What the table holds is the Drude plasma energy and elastic constant C12 of 7 crystals of space group P4/mmm, and every value comes from a PBEsol calculation run in VASP.

| crystal | Drude plasma energy (eV) | C12 (GPa) |
|---|---|---|
| Al2PtRh | 6.330 | 236.6 |
| TaNbW2 | 8.188 | 219.7 |
| Zr2CN | 6.087 | 161.9 |
| Al3Co2Ir | 3.774 | 160.5 |
| NbMo2 | 7.753 | 155.2 |
| IrRu | 10.015 | 134.3 |
| InNi2Cu | 4.475 | 121.2 |

Here the Drude plasma energy doesn't say much about the elastic constant C12, and the two don't line up in any clear way. Of all the crystals here, IrRu gives the highest Drude plasma energy, 10.015 eV, and Al3Co2Ir the lowest Drude plasma energy, 3.774 eV.